# Calculated electron affinity, minimum direct gap and ionisation energy of films with (010) faces

So far I have finished 9 films with (010) faces. The table shows their electron affinity, minimum direct gap and ionisation energy, all calculated with LDA in CP2K 2026.2.

```
crystal	crystal structure	film	electron affinity (eV)	minimum direct gap (eV)	ionisation energy (eV)
TiO2(010)	Pbca	9.3 Å	5.6	2.561	8.187
AlIn2P3(010)	Cc	3.5 Å	3.6	2.151	5.713
In2IBr(010)	Amm2	9.3 Å	3.9	1.307	5.177
ZnCdSe2(010)	Pmc2_1	14.4 Å	4.4	1.203	5.613
AlIn3As4(010)	Cm	8.4 Å	4.0	1.108	5.112
V2O5(010)	Pmmn	17.4 Å	6.1	1.028	6.520
Ge3TeSeS(010)	Cm	7.9 Å	4.2	0.907	4.973
Sc2GeTe3Se(010)	Imm2	8.7 Å	4.5	0.620	4.716
Al2In2BAs5(010)	Cm	6.0 Å	4.9	0.485	5.142
```

The ionisation energy ranges from 4.716 eV for Sc2GeTe3Se(010) to 8.187 eV for TiO2(010). As far as I can see, the ionisation energy tends to follow the minimum direct gap: where the minimum direct gap is larger, the ionisation energy is usually higher too. The trend does not hold for In2IBr(010) and V2O5(010). Although the minimum direct gap of In2IBr(010) is larger (1.307 eV compared with 1.028 eV), its ionisation energy of 5.177 eV is lower than the 6.520 eV of V2O5(010).